Calculations with MACE-MPA-0, run in MACE 0.3.16, provide the elastic constant C13 and mean nearest-neighbour distance of the 11 crystals of two elements below.

```
crystal	structure	C13 (GPa)	mean nearest-neighbour distance (Å)
Mn2Fe5	R-3m	-12.22	2.456
In3Ni	P4/mmm	37.18	2.864
BeSe	wurtzite	45.67	2.265
Si11Pb	P3m1	47.85	2.391
Si9C	R3m	50.55	2.234
AlN	wurtzite	90.21	1.905
Ge3N4	P31c	99.19	1.854
ScRh5	P6/mmm	115.71	2.656
MnCo3	P4/mmm	138.86	2.449
CoPt	P4/mmm	183.69	2.665
W4C3	R-3m	285.71	2.135
```

At 285.71 GPa, the elastic constant C13 of W4C3 is the highest in the table. The lowest elastic constant C13 belongs to Mn2Fe5, with −12.22 GPa. The elastic constant C13 and the mean nearest-neighbour distance show no clear relation in this table.